### Calculated gap between filled and empty levels, change in volume per atom and substitution energy of point defects in crystals that contain sulfur

The entries in the table are the gap between filled and empty levels, change in volume per atom and substitution energy of 6 point defects in crystals that contain sulfur, computed with LDA in the unnamed plane-wave code.

| crystal | crystal structure | defect | gap between filled and empty levels (eV) | change in volume (%) | substitution energy (eV) |
|---|---|---|---|---|---|
| GeSnSeS3 | C2/m | Br-doped, cell of 24 atoms | 0.00 | 1.40 | −0.8 |
| Li3PSeS3 | Cm | Cl-doped, cell of 64 atoms | 0.45 | 0.18 | −0.7 |
| TaAu3Te2S2 | Cmm2 | Nb-doped, −0.8% biaxial strain in the (010) plane, cell of 32 atoms | 0.59 | −0.09 | −0.2 |
| W2Se3S | P3m1 | Te-doped, cell of 24 atoms | 0.69 | 1.80 | 0.9 |
| InPS4 | I-4 | Ge-doped, cell of 30 atoms | 0.00 | 0.32 | 1.2 |
| MgSnTeS | R3m | As-doped, cell of 52 atoms | 0.00 | 0.01 | 1.4 |

If the crystals are sorted by gap between filled and empty levels, their substitution energy shows no clear pattern. The defects considered here are neutral, and their energies refer to atoms exchanged with the pure elements.